**Table of mean nearest-neighbour distance, lattice parameter c and maximum zone-centre phonon frequency without LO shift for crystals of the WC type**

We now look at 9 crystals of the WC type. Their mean nearest-neighbour distance, lattice parameter c and maximum zone-centre phonon frequency without LO shift, as given below, come from PET-OMAD-S calculations carried out in UPET 0.3.1.

| crystal | mean nearest-neighbour distance (Å) | c (Å) | max. phonon at Γ, no LO shift (cm⁻¹) |
|---|---|---|---|
| WN | 2.1852 | 2.8809 | 471 |
| AlCu | 2.5676 | 4.0357 | 305 |
| TiSe | 2.5686 | 3.3639 | 297 |
| HfS | 2.5814 | 3.4086 | 323 |
| CuIr | 2.6205 | 4.2520 | 246 |
| LiIr | 2.6381 | 4.3575 | 452 |
| HfSe | 2.6942 | 3.6027 | 225 |
| ZrSe | 2.7201 | 3.6051 | 240 |
| ZnHg | 2.7801 | 4.0937 | 165 |

Crystals with a larger mean nearest-neighbour distance mostly have a lower maximum zone-centre phonon frequency without LO shift, although this is a tendency rather than a strict rule. Not every pair follows this. Although LiIr has a larger mean nearest-neighbour distance than TiSe (2.6381 Å against 2.5686 Å), its maximum zone-centre phonon frequency without LO shift is higher (452 cm⁻¹ against 297 cm⁻¹). The series TiSe 2.5686 Å, ZrSe 2.7201 Å, HfSe 2.6942 Å changes only one element, taken from successive rows of one group. The mean nearest-neighbour distance goes up at some steps and down at others.